Crystals of three elements: calculated mean nearest-neighbour distance, band gap, density and effective electron mass

Here are the mean nearest-neighbour distance, band gap, density and effective electron mass I got for 9 crystals of three elements. All values were calculated in VASP 6.6.1 with PBE.

| crystal | mean nearest-neighbour distance (Å) | band gap (eV) | density (g/cm³) | electron mass (mₑ) |
|---|---|---|---|---|
| Zn2As2O7 (C2/m) | 1.775 | 1.74 | 4.7 | 0.27 |
| Ba4SeO3 (Pm-3m) | 2.977 | 1.91 | 5.3 | 0.48 |
| CsKF2 (P4/mmm) | 2.912 | 4.97 | 3.5 | 0.49 |
| LaAlSe3 (R3c) | 2.463 | 2.24 | 4.2 | 0.70 |
| La5LuO9 (P3m1) | 2.389 | 3.70 | 7.0 | 2.06 |
| SiGe3O8 (P2) | 1.841 | 2.16 | 5.7 | 0.25 |
| Na5Ag3O4 (I4/mmm) | 2.193 | 0.40 | 4.2 | 0.72 |
| Cs4IBr3 (Im-3m) | 3.875 | 3.98 | 4.2 | 0.32 |
| La4S5O (Cm) | 2.682 | 2.16 | 4.7 | 0.91 |

In this table the effective electron mass and the mean nearest-neighbour distance showed no clear relation. I split the table into the 3 crystals that contain lanthanum and the remainder. The mean effective electron mass was 1.22 mₑ for the first group and 0.42 mₑ for the second.